The table lists the change in volume per atom and density of states near the Fermi level of 12 point defects in crystals that contain carbon, calculated with PBEsol in VASP.

```
crystal    crystal structure                      defect  change in volume (%)  DOS within 0.4 eV of the Fermi level (states/eV per atom)
Zr2AlC              P6_3/mmc   P-doped, cell of 32 atoms                 2.032                                                        0.4
HfC                rock salt                     6.25% W                -1.342                                                        0.2
Zr2Al4C5                R-3m                      25% Cd                 5.975                                                        0.3
Zr6CN5                  C2/m                    6.67% As                 3.639                                                        0.3
Ta3SiC4                P-43m                    8.33% Ga                -0.482                                                        0.5
Si5C                   P-6m2                       25% O                 2.326                                                        0.1
TaNbC2                 P-6m2  Zr-doped, cell of 32 atoms                 0.886                                                        0.4
Hf5TiC2N4               C2/m                      10% Zr                 0.354                                                        0.3
TaVC2                   R-3m                     14.3% W                 1.148                                                        0.4
Si4C                   I-4m2                     2.5% Sb                 1.232                                                        0.1
Zr2Hf2C3                 R3m                    16.7% Cl                 6.445                                                        0.5
Nb2SnC              P6_3/mmc                     12.5% N                -0.184                                                        0.5
```

The largest change in volume per atom was found for Zr2Hf2C3 with 16.7% Cl, at 6.445 %. The smallest change in volume per atom belonged to HfC with 6.25% W, at -1.342 %. The change in volume per atom showed no clear dependence on density of states near the Fermi level across the table.